**Electron affinity, mean nearest-neighbour distance and ionisation energy of sheets that contain bromine**

The table lists 6 sheets that contain bromine with their electron affinity, mean nearest-neighbour distance and ionisation energy. We calculate all values with LDA in VASP 6.6.1.

```
crystal                    form  electron affinity (eV)  mean nearest-neighbour distance (Å)  ionisation energy (eV)
MgBr2              single layer                    2.64                               2.6352                     7.4
CdBr2      parallel, Br over Br                    4.22                               2.7414                     7.3
LuSBr              single layer                    4.19                               2.6386                     6.9
BiSBr              single layer                    5.22                               2.8070                     6.8
ZrHfBr2N2          single layer                    4.74                               2.3517                     6.5
TiBrN                  2 layers                    5.91                               2.1763                     6.3
```

As a rule, a higher ionisation energy comes with a smaller electron affinity. The rule is a tendency, not a law. LuSBr has an ionisation energy of 6.9 eV and an electron affinity of 4.19 eV. CdBr2 has a higher ionisation energy, 7.3 eV. Its electron affinity, 4.22 eV, is nonetheless larger. This pair goes against the trend.